### Minimum direct gap, ionisation energy and electron affinity for sheets that contain tin: calculated values

The following table holds calculated values of the minimum direct gap, ionisation energy and electron affinity for 6 sheets that contain tin. The calculations were done with PBE+D3 in GPAW. The calculations were done on structures that had previously been relaxed with PBE+D3(BJ).

| crystal | form | minimum direct gap (eV) | ionisation energy (eV) | electron affinity (eV) |
|---|---|---|---|---|
| SnPbO2 | 4 layers | 1.62 | 3.4 | 2.657 |
| Mg2SnBr6 | 2 layers | 3.16 | 6.3 | 3.451 |
| SnO | 4 layers | 1.79 | 4.2 | 3.937 |
| SnSe2 | parallel, Se over Se | 1.11 | 5.8 | 5.024 |
| SnS2 | 2 layers | 1.68 | 6.7 | 5.263 |
| GeSnS4 | 3 layers | 1.09 | 6.4 | 5.601 |

Where the ionisation energy is higher, the electron affinity is mostly larger too. An exception is seen with Mg2SnBr6 and SnO: Mg2SnBr6 has the higher ionisation energy (6.3 eV against 4.2 eV), yet its electron affinity (3.451 eV) is smaller than that of SnO (3.937 eV). The electron affinity ranges from 2.657 eV for SnPbO2 to 5.601 eV for GeSnS4.